## Table of formation energy and mean nearest-neighbour distance: crystals of space group P6_3/mmc

We ran PBEsol calculations in VASP 6.6.1 for 10 crystals of space group P6_3/mmc, and the table shows the resulting formation energy and mean nearest-neighbour distance. Unlike the other columns, the mean atomic mass is worked out from the formula alone.

| crystal | mean atomic mass (u) | formation energy (eV/atom) | mean nearest-neighbour distance (Å) |
|---|---|---|---|
| Cs2Te | 131.14 | -1.01 | 3.77 |
| Ir5B4 | 111.59 | -0.19 | 2.14 |
| ZrW3C2 | 111.13 | 0.11 | 2.27 |
| Ba3SbN | 109.55 | -0.96 | 2.86 |
| Mg3Pt2 | 92.62 | -0.53 | 2.64 |
| BaAgP | 92.06 | -0.78 | 2.83 |
| Ba3Nb2PbO9 | 63.27 | -2.71 | 2.16 |
| SnO2 | 50.24 | -1.24 | 1.91 |
| Ga2Cu4O7 | 38.89 | -0.99 | 1.93 |
| V4AlC3 | 33.35 | -0.60 | 2.10 |

On the whole, mean atomic mass and mean nearest-neighbour distance rise together here: a higher mean atomic mass usually comes with a larger mean nearest-neighbour distance. An example that goes the other way: the mean atomic mass of Ir5B4 (111.59 u) is higher than that of BaAgP (92.06 u), and still Ir5B4 has a smaller mean nearest-neighbour distance, 2.14 Å compared with 2.83 Å. The same happens with SnO2 and V4AlC3. Although SnO2 has a higher mean atomic mass than V4AlC3 (50.24 u versus 33.35 u), its mean nearest-neighbour distance of 1.91 Å is smaller than that of V4AlC3, which is 2.10 Å. At the upper end of the mean nearest-neighbour distance range is Cs2Te, with 3.77 Å. At the lower end is SnO2, with 1.91 Å.